# Calculated lattice parameters a for crystals of space group Pmc2_1 that contain platinum

We calculated lattice parameters a for 12 crystals of space group Pmc2_1 that contain platinum with PBE in VASP, and the results are collected in the table below. Mean atomic mass is listed for reference only. It comes from the formula, not from the calculations.

| crystal | mean atomic mass (u) | a (Å) |
|---|---|---|
| TbMnPt | 136.32 | 4.26 |
| PdPtGe2 | 111.69 | 3.70 |
| Pt2SiGe | 122.72 | 3.69 |
| NiPtGe2 | 99.76 | 3.61 |
| PdPt3Si4 | 100.50 | 3.59 |
| PtIrSi2 | 110.87 | 3.57 |
| CoPtGe2 | 99.82 | 3.56 |
| NbCoPtSi3 | 71.86 | 3.52 |
| CoPtSiGe | 88.68 | 3.47 |
| TiPtGe2 | 97.05 | 3.46 |
| Ni3PtSi4 | 60.44 | 3.41 |
| HfPtSi2 | 107.44 | 3.16 |

Sorting by lattice parameter a mostly sorts by mean atomic mass as well: crystals with a larger lattice parameter a generally show a higher mean atomic mass. NbCoPtSi3 goes against this: its lattice parameter a is larger than that of HfPtSi2 (3.52 Å against 3.16 Å), yet its mean atomic mass is lower (71.86 u against 107.44 u). A further case is NiPtGe2. With 3.61 Å, it has the larger lattice parameter a compared with 3.57 Å for PtIrSi2, yet its mean atomic mass of 99.76 u is lower than the 110.87 u found for PtIrSi2. For lattice parameter a, the range runs from 3.16 Å for HfPtSi2 up to 4.26 Å for TbMnPt. The 7 crystals that contain silicon have a mean lattice parameter a of 3.49 Å, against 3.72 Å for the rest.